**Antimony vacancies, with calculated maximum shift of a host atom, defect formation energy and density of states near the Fermi level**

This table lists the maximum shift of a host atom, defect formation energy and density of states near the Fermi level of 16 antimony vacancies. All values were calculated with r2SCAN in the unnamed plane-wave code.

```
crystal      crystal structure                                                               defect  max. shift of a host atom (Å)  defect formation energy (eV)  DOS within 0.4 eV of the Fermi level (states/eV per atom)
LaPd2Sb2                P4/nmm                           Sb vacancy (4-fold site), cell of 29 atoms                          0.153                           1.1                                                      0.430
LaSb                 rock salt                                         Sb vacancy, cell of 31 atoms                          0.069                           3.6                                                      0.295
La5Sb3                P6_3/mcm                                         Sb vacancy, cell of 31 atoms                          0.115                           4.4                                                      1.026
Th2SbN2                 I4/mmm  Sb vacancy, −2% biaxial strain in the (001) plane, cell of 24 atoms                          0.162                           1.2                                                      0.217
Ga2SbAs                    R3m                                         Sb vacancy, cell of 51 atoms                          0.632                           2.8                                                      0.086
Zr2Sb                   I4/mmm                                         Sb vacancy, cell of 29 atoms                          0.092                           2.4                                                      0.722
NiSb                 NiAs type                                         Sb vacancy, cell of 47 atoms                          0.107                           2.1                                                      0.535
Sr3Zn4Sb4                 Immm                           Sb vacancy (6-fold site), cell of 32 atoms                          2.127                          −1.2                                                      0.213
NiSb2                     Pnnm                                         Sb vacancy, cell of 23 atoms                          0.187                           1.6                                                      0.445
AlBSb2                     R3m                  Sb vacancy (next to 1 Al and 3 B), cell of 27 atoms                          0.573                           3.8                                                      0.184
Sb3Te2                    R-3m                           Sb vacancy (6-fold site), cell of 64 atoms                          0.123                           1.8                                                      0.553
Ta2AgSb3                 P-4m2                           Sb vacancy (5-fold site), cell of 23 atoms                          0.126                           3.5                                                      0.567
AlIn5Sb4N2                  Pm                           Sb vacancy (site 1 of 4), cell of 23 atoms                          0.698                           1.8                                                      0.225
Ga3InSb2As2               Pmm2                 Sb vacancy (next to 2 Ga and 2 In), cell of 31 atoms                          0.639                           2.1                                                      0.118
Ga4In2Sb3P3               Pmm2                           Sb vacancy (site 2 of 2), cell of 23 atoms                          0.598                           2.2                                                      0.170
Ga4In2Sb5As                 Pm                           Sb vacancy (site 2 of 5), cell of 23 atoms                          0.545                           3.0                                                      0.147
```

As a rule, the density of states near the Fermi level is lower where the maximum shift of a host atom is larger. This is a tendency, not a strict law. Compare the Sb vacancy in Ta2AgSb3 with the Sb vacancy in LaSb. Although the Sb vacancy in Ta2AgSb3 has the larger maximum shift of a host atom (0.126 Å, against 0.069 Å), its density of states near the Fermi level of 0.567 states/eV per atom is higher than the 0.295 states/eV per atom of the Sb vacancy in LaSb. The largest maximum shift of a host atom here is that of the Sb vacancy in Sr3Zn4Sb4, 2.127 Å, and the smallest is that of the Sb vacancy in LaSb, 0.069 Å.

All defects are neutral, and their energies refer to atoms exchanged with the pure elements.